Density and mean nearest-neighbour distance in a set of crystals of space group R-3m

The following table holds calculated values. It gives the density and mean nearest-neighbour distance for 11 crystals of space group R-3m. The calculations used MACE-MPA-0 in MACE. Unlike the other columns, the mean atomic mass does not come from the calculations. It is read off the formula.

\begin{tabular}{lrrr}
\hline
crystal & density (g/cm³) & mean atomic mass (u) & mean nearest-neighbour distance (Å) \\
\hline
GaB12C2 & 3.2 & 14.90 & 1.68 \\
Al4WC5 & 5.8 & 35.18 & 2.10 \\
Y2Sc3N5 & 4.9 & 38.27 & 2.32 \\
GeSnO4 & 2.8 & 42.56 & 1.79 \\
YNbC2 & 6.4 & 51.46 & 2.33 \\
EuMnO2 & 7.0 & 59.72 & 2.38 \\
CoPtSi4 & 6.9 & 61.06 & 2.34 \\
MgIn & 4.8 & 69.56 & 3.11 \\
Zn2SbBr & 5.9 & 83.11 & 2.81 \\
Cd2TeS & 6.4 & 96.12 & 2.87 \\
LuYAu6 & 14.9 & 180.71 & 2.94 \\
\hline
\end{tabular}

The mean nearest-neighbour distance ranges from 1.68 Å for GaB12C2 to 3.11 Å for MgIn. In most cases, the crystal with the larger mean nearest-neighbour distance also has the higher mean atomic mass. MgIn and Cd2TeS form an exception. MgIn has the larger mean nearest-neighbour distance of the two, with 3.11 Å against 2.87 Å. Its mean atomic mass, however, is lower, with 69.56 u against 96.12 u.